Using SevenNet with SevenNet-0, the Young's modulus, formation energy and mean nearest-neighbour distance were calculated for 9 crystals of space group I4mm, and the results are collected in the table below.

```
crystal,Young's modulus (GPa),formation energy (eV/atom),mean nearest-neighbour distance (Å)
La3ScIn4,29.03,-0.490,3.1938
LaIn2SiGe,18.77,-0.328,2.8151
LaAl3Hg,36.08,-0.412,2.7879
Ba2Pd4BiAs3,28.84,-0.715,2.7463
EuAlGa3,28.87,-0.433,2.7134
W3MoSi7Ge,158.17,-0.391,2.6184
In2Ni3Ag,56.88,0.018,2.5504
Y4Br3ClO4,34.51,-3.025,2.5498
ZrTiVN3,251.96,-1.419,2.0800
```

- On the whole, the mean nearest-neighbour distance tends to be smaller where the Young's modulus is higher.
- La3ScIn4 departs from this tendency: its Young's modulus is higher than that of Ba2Pd4BiAs3 (29.03 GPa against 28.84 GPa), yet its mean nearest-neighbour distance is larger (3.1938 Å against 2.7463 Å).
- Looking at the Young's modulus, the two ends of the range are ZrTiVN3 with 251.96 GPa and LaIn2SiGe with 18.77 GPa.